Using GPAW with HSE06@PBE, the minimum direct gap and ionisation energy were computed for 9 films that contain indium. The table below summarises the results. Prior to these calculations, PBE had been used to relax the crystal structures.

```
crystal          crystal structure                    film  minimum direct gap (eV)  ionisation energy (eV)
GaInAsP(11-20)                 R3m                   8.3 Å                     1.79                   5.479
Ga3InP4(11-20)                P3m1                   7.9 Å                     2.55                   5.897
GaInS3(010)                     Cm                   5.8 Å                     3.02                   7.029
Ga3InO6(0001)                    –  9 Å, In at the surface                     3.26                   6.651
Al2InN3(11-20)                P3m1                   6.5 Å                     2.25                   6.172
InGaZnO4(11-20)                R3m                   8.4 Å                     3.05                   7.496
AlGaInN3(11-20)               P3m1                   4.9 Å                     1.73                   5.977
ZnIn2Se4(101)                I-42m                  15.7 Å                     1.67                   6.410
InP(10-10)                wurtzite                  10.9 Å                     1.54                   5.552
```

Of the crystals in the table, InGaZnO4(11-20) had the highest ionisation energy, at 7.496 eV, and GaInAsP(11-20) the lowest, at 5.479 eV. The table showed a tendency for the ionisation energy to be higher in crystals where the minimum direct gap was larger. One exception was Ga3InP4(11-20), whose minimum direct gap of 2.55 eV was larger than the 1.67 eV of ZnIn2Se4(101), while its ionisation energy, 5.897 eV, was lower than that of ZnIn2Se4(101), 6.410 eV. Averaged over the 3 crystals that contain phosphorus, the ionisation energy was 5.643 eV, and over the remaining ones 6.623 eV.